**Crystals that contain iodine: volume per atom, density and band gap**

The table lists the volume per atom, density and band gap of 9 crystals that contain iodine, which we calculate with PBEsol in VASP 6.6.1. The column for mean atomic mass follows directly from each formula and involves no calculation of the crystal.

```json
[
  {"crystal": "InIO3", "structure": "P6_3", "volume per atom (Å³)": 15.186, "density (g/cm³)": 6.34, "band gap (eV)": 0.0, "mean atomic mass (u)": 57.9},
  {"crystal": "Zn2PI", "structure": "P-6m2", "volume per atom (Å³)": 20.436, "density (g/cm³)": 5.86, "band gap (eV)": 0.0, "mean atomic mass (u)": 72.2},
  {"crystal": "Ni3Sn2IN", "structure": "R3m", "volume per atom (Å³)": 17.029, "density (g/cm³)": 7.72, "band gap (eV)": 0.0, "mean atomic mass (u)": 79.2},
  {"crystal": "Ag2IBr", "structure": "Amm2", "volume per atom (Å³)": 26.224, "density (g/cm³)": 6.69, "band gap (eV)": 0.2, "mean atomic mass (u)": 105.6},
  {"crystal": "CsGeI2F", "structure": "Pm", "volume per atom (Å³)": 36.515, "density (g/cm³)": 4.35, "band gap (eV)": 0.9, "mean atomic mass (u)": 95.7},
  {"crystal": "SbI3", "structure": "P6_3", "volume per atom (Å³)": 39.537, "density (g/cm³)": 5.28, "band gap (eV)": 1.0, "mean atomic mass (u)": 125.6},
  {"crystal": "CsAg2IBrCl", "structure": "Pmmn", "volume per atom (Å³)": 34.028, "density (g/cm³)": 4.81, "band gap (eV)": 2.1, "mean atomic mass (u)": 98.5},
  {"crystal": "KAs4IO6", "structure": "P6/mmm", "volume per atom (Å³)": 18.490, "density (g/cm³)": 4.20, "band gap (eV)": 2.4, "mean atomic mass (u)": 46.8},
  {"crystal": "K4IBr2Cl", "structure": "I4/mmm", "volume per atom (Å³)": 31.614, "density (g/cm³)": 3.14, "band gap (eV)": 3.8, "mean atomic mass (u)": 59.8}
]
```

Crystals with a higher mean atomic mass mostly have a larger volume per atom as well. An exception is Ni3Sn2IN, whose mean atomic mass of 79.2 u is higher than that of K4IBr2Cl (59.8 u), while its volume per atom, 17.029 Å³, is smaller than that of K4IBr2Cl, 31.614 Å³. SbI3 shows the largest volume per atom in the table (39.537 Å³), while InIO3 shows the smallest (15.186 Å³). PBEsol usually gives band gaps smaller than those found in measurements.